### A look at density and volume per atom in crystals of space group Pm-3m

Calculations with BLYP in VASP give the density and volume per atom of 7 crystals of space group Pm-3m, collected in the table below. No calculation was needed for the mean atomic mass, which the formula determines.

\begin{tabular}{lrrr}
\hline
crystal & mean atomic mass (u) & density (g/cm³) & volume per atom (Å³) \\
\hline
K & 39.1 & 0.8 & 85.5 \\
Ca & 40.1 & 1.5 & 45.5 \\
Ca3AsP & 45.2 & 2.4 & 31.4 \\
Fe & 55.8 & 6.7 & 13.9 \\
Pd & 106.4 & 9.3 & 19.1 \\
Ru & 101.1 & 10.1 & 16.7 \\
Ta & 180.9 & 13.9 & 21.6 \\
\hline
\end{tabular}

K tops the list for volume per atom with 85.5 Å³, while Fe comes last with 13.9 Å³. Where the density is higher, the volume per atom is mostly smaller.

Ta and Fe go against this tendency. Ta has the higher density (13.9 g/cm³ against 6.7 g/cm³), yet its volume per atom is larger than that of Fe: 21.6 Å³ compared with 13.9 Å³. Despite the larger volume per atom of Ta, its density exceeds that of Fe. The reason is that its atoms average 180.9 u, compared with 55.8 u for Fe.